We calculated the ionisation energy and band gap of 9 films with (010) faces. The method was PBE, and the program was CP2K. The results are in the table.

| crystal | crystal structure | film | ionisation energy (eV) | band gap (eV) |
|---|---|---|---|---|
| AlGaInAs3(010) | Imm2 | 10.4 Å | 4.96 | 0.80 |
| AlIn4As5(010) | Cm | 4.3 Å | 5.26 | 1.64 |
| Zn6Se5S(010) | Cm | 12.1 Å | 5.77 | 1.73 |
| Li2ZrO3(010) | C2/c | 13.6 Å | 5.47 | 2.89 |
| Li2TaNbO6(010) | Amm2 | 13.3 Å | 7.80 | 3.28 |
| ZrHfO4(010) | – | 7 Å, O at the surface | 5.85 | 3.48 |
| LaBO3(010) | P2_1/m | 5.1 Å | 6.47 | 3.75 |
| LuTaO4(010) | Pc | 5.1 Å | 7.47 | 3.86 |
| YF3(010) | Pnma | 6.9 Å | 9.27 | 7.09 |

A higher ionisation energy generally went with a larger band gap. This was a tendency, not a strict rule. The tendency failed for Li2TaNbO6(010) and LaBO3(010). Li2TaNbO6(010) had a higher ionisation energy (7.80 eV against 6.47 eV). But its band gap of 3.28 eV was smaller than the 3.75 eV of LaBO3(010). YF3(010) had the largest band gap in the table, 7.09 eV. AlGaInAs3(010) had the smallest, 0.80 eV.